The band gap, lattice parameter b and volume per atom of crystals of space group Cmm2 that contain sulfur

For 8 crystals of space group Cmm2 that contain sulfur, we calculated the band gap, lattice parameter b and volume per atom with PBE in CP2K, and the results are listed in the table.

\begin{tabular}{lrrr}
\hline
crystal & band gap (eV) & b (Å) & volume per atom (Å³) \\
\hline
In8Te6SeS & 0.000 & 12.13 & 33.0 \\
Li3NbTe2S2 & 1.751 & 9.34 & 32.0 \\
NbAu3Se2S2 & 0.435 & 8.70 & 27.5 \\
Zn3CdTe2S2 & 0.630 & 8.48 & 26.3 \\
TaCu3Se2S2 & 1.710 & 8.16 & 22.6 \\
Cu3AsSe2S2 & 0.000 & 7.84 & 20.7 \\
TaNbW2S8 & 0.000 & 8.42 & 19.8 \\
TiNbV2S8 & 0.000 & 8.29 & 18.8 \\
\hline
\end{tabular}

You will see that lattice parameter b and volume per atom tend to rise together: where the lattice parameter b is larger, the volume per atom is mostly larger as well. The tendency does not hold everywhere. Take TaNbW2S8 and TaCu3Se2S2: TaNbW2S8 has the larger lattice parameter b, 8.42 Å against 8.16 Å, but its volume per atom of 19.8 Å³ is smaller than the 22.6 Å³ of TaCu3Se2S2.

TiNbV2S8 and Cu3AsSe2S2 likewise do not follow the tendency. With 8.29 Å, TiNbV2S8 has the larger lattice parameter b (compared with 7.84 Å for Cu3AsSe2S2), but the volume per atom of TiNbV2S8 is smaller, 18.8 Å³ as opposed to 20.7 Å³. Averaged over the 3 crystals that contain tellurium, the lattice parameter b is 9.98 Å, compared with 8.28 Å for the remaining ones. The lattice parameter b runs from 7.84 Å for Cu3AsSe2S2 up to 12.13 Å for In8Te6SeS.